# Table of density of states near the Fermi level and Fermi velocity for crystals that contain nickel

We calculated the density of states near the Fermi level and Fermi velocity of 13 crystals that contain nickel with PBEsol as implemented in SIESTA, and the values are collected in the table. All crystal structures had been relaxed with PBE before these calculations. The mean atomic mass was not calculated but followed directly from the formula of each crystal.

| crystal | structure | DOS within 0.2 eV of the Fermi level (states/eV per atom) | mean Fermi velocity (×10⁵ m/s) | mean atomic mass (u) |
|---|---|---|---|---|
| NiPt | CsCl type | 1.76 | 3.065 | 127 |
| NiPt | P4/mmm | 1.54 | 3.166 | 127 |
| NiPtGe | I-4m2 | 0.33 | 8.102 | 109 |
| NiPdSi | half-Heusler | 0.65 | 4.806 | 64 |
| GaNi | CsCl type | 0.46 | 6.661 | 64 |
| Ni2RuSi | Heusler | 1.24 | 1.689 | 62 |
| NiCu | P4/nmm | 1.11 | 2.519 | 61 |
| Fe2CoNi | P4/mmm | 1.22 | 2.469 | 57 |
| FeNi | P4/mmm | 0.64 | 4.694 | 57 |
| MnFeCoNi | P4mm | 0.84 | 2.605 | 57 |
| Al2NiCu | P4/mmm | 0.22 | 9.241 | 44 |
| CoNiSi2 | Pmm2 | 0.39 | 3.734 | 43 |
| CoNiO2 | R-3m | 0.68 | 1.308 | 37 |

The Fermi velocity tended to be lower where the density of states near the Fermi level was higher, with some exceptions. Compared with CoNiO2, NiPt (CsCl type) had a higher density of states near the Fermi level (1.76 states/eV per atom against 0.68 states/eV per atom) but a higher Fermi velocity (3.065 ×10⁵ m/s against 1.308 ×10⁵ m/s), contrary to the trend. An additional deviation was observed between NiPt (P4/mmm) and NiCu. Compared with NiCu, NiPt (P4/mmm) showed a higher density of states near the Fermi level (1.54 states/eV per atom against 1.11 states/eV per atom), while its Fermi velocity was higher (3.166 ×10⁵ m/s against 2.519 ×10⁵ m/s). The 3 crystals that contain platinum had a mean density of states near the Fermi level of 1.21 states/eV per atom, compared with 0.74 states/eV per atom for the remainder. The density of states near the Fermi level was highest for NiPt (CsCl type) (1.76 states/eV per atom) and lowest for Al2NiCu (0.22 states/eV per atom).